Results for crystals of space group P-4m2: band gaps

The band gaps of 7 crystals of space group P-4m2 were computed in the unnamed plane-wave code at the HSE06 level and are listed here. All calculations use structures previously relaxed with r2SCAN. Unlike the other columns, the mean atomic mass follows directly from the formula.

```
crystal	mean atomic mass (u)	band gap (eV)
HgPbSe2	141.43	0.76
Pt2WMo5	131.72	0.00
NbIr2Mo5	119.64	0.00
Zr2PdSb3	109.02	0.00
LaNbO4	49.30	2.79
YNbO4	40.97	3.15
ScNbO4	33.64	3.34
```

Replacing one element by the next heavier one in its group lowers the band gap each time: ScNbO4 3.34 eV, YNbO4 3.15 eV, LaNbO4 2.79 eV. Where the mean atomic mass is higher, the band gap is usually smaller. HgPbSe2 and NbIr2Mo5 run against this tendency: HgPbSe2 has the higher mean atomic mass (141.43 u against 119.64 u), yet its band gap is larger, 0.76 eV against 0.00 eV.